## Calculated maximum shift of a host atom and outward shift of the neighbours for a set of silicon vacancies

I calculated the maximum shift of a host atom and outward shift of the neighbours of 15 silicon vacancies with LDA in GPAW 26.7.0. The results are in the table.

| crystal | crystal structure | defect | max. shift of a host atom (Å) | mean outward shift of neighbours (Å) |
|---|---|---|---|---|
| Si3As4 | P-43m | Si vacancy, cell of 27 atoms | 0.82 | -0.630 |
| Si3H | – | Si vacancy (site 2 of 3), sheet, cell of 31 atoms | 1.11 | -0.528 |
| Si5Ge4Sn3 | P3m1 | Si vacancy (site 2 of 5), cell of 35 atoms | 2.00 | -0.475 |
| Si2Ge5C | P3m1 | Si vacancy (next to 4 Ge), −0.5% biaxial strain in the (0001) plane, cell of 31 atoms | 0.52 | -0.347 |
| Si4Ge3Sn | Pmm2 | Si vacancy (site 3 of 4), cell of 31 atoms | 0.44 | -0.296 |
| Si2Ge | P3m1 | Si vacancy (site 3 of 8), cell of 47 atoms | 0.69 | -0.277 |
| Si3Ge4Sn | P-43m | Si vacancy, cell of 31 atoms | 0.48 | -0.272 |
| SiGe | Cm | Si vacancy (site 6 of 6), cell of 35 atoms | 0.39 | -0.270 |
| Si2GeSn | Pmm2 | Si vacancy (next to 2 Si and 2 Sn), +2% biaxial strain in the (001) plane, cell of 31 atoms | 0.47 | -0.255 |
| SiGe3 | C2/m | Si vacancy, +1% biaxial strain in the (11-20) plane, cell of 31 atoms | 0.45 | -0.165 |
| Si7Ge | R3m | Si vacancy (site 4 of 7), cell of 31 atoms | 0.39 | -0.139 |
| ZrBeSi | P6_3/mmc | Si vacancy, cell of 23 atoms | 0.11 | -0.106 |
| RuSi | P2_13 | Si vacancy, cell of 31 atoms | 0.10 | -0.043 |
| NbW2MoSi8 | P2/m | Si vacancy (next to 2 Nb, 5 Si and 3 W), cell of 23 atoms | 0.09 | -0.013 |
| SiC | zinc blende | Si vacancy, cell of 53 atoms | 0.17 | 0.174 |

In most cases, the crystal with the larger outward shift of the neighbours has the smaller maximum shift of a host atom. The Si vacancy in Si5Ge4Sn3 and the Si vacancy in Si3As4 go against this. The outward shift of the neighbours of the Si vacancy in Si5Ge4Sn3 is larger (-0.475 Å against -0.630 Å), but its maximum shift of a host atom is larger (2.00 Å against 0.82 Å). The outward shift of the neighbours ranges from -0.630 Å for the Si vacancy in Si3As4 to 0.174 Å for the Si vacancy in SiC.